Crystals that contain hafnium: formation energy and minimum direct gap

VASP calculations at the r2SCAN level gave the formation energy and minimum direct gap of the 14 crystals that contain hafnium listed here.

| crystal | structure | formation energy (eV/atom) | minimum direct gap (eV) |
|---|---|---|---|
| BaSrHf2O6 | Imm2 | −3.74 | 4.47 |
| LuHf2TaO8 | I-4 | −3.68 | 4.44 |
| Hf3Ti2O10 | I4/mmm | −3.52 | 1.85 |
| ZrHfTi2O8 | Pmm2 | −3.49 | 2.69 |
| KLaHfTiO6 | F-43m | −3.45 | 2.86 |
| Hf3GeO8 | Cmmm | −3.12 | 1.94 |
| HfPbO3 | cubic perovskite | −2.83 | 2.93 |
| Hf2GeSnO8 | P2 | −2.80 | 3.92 |
| HfSiO4 | P4/mmm | −2.60 | 0.57 |
| HfGeSn2O8 | Pmmm | −2.35 | 1.97 |
| HfGeSO2 | P4/mmm | −1.88 | 1.26 |
| HfPtSi | half-Heusler | −1.13 | 2.49 |
| Hf2Sn2TeS7 | Cm | −1.01 | 0.22 |
| HfZnCu2Se4 | I-42m | −0.76 | 1.19 |

The minimum direct gap tends to be smaller where the formation energy is higher. Hf2GeSnO8 runs against this: its formation energy is higher than that of Hf3Ti2O10 (−2.80 eV/atom against −3.52 eV/atom), but its minimum direct gap is larger (3.92 eV against 1.85 eV). Averaged over the 11 crystals that contain oxygen, the formation energy is −3.04 eV/atom. The remaining crystals average −0.97 eV/atom.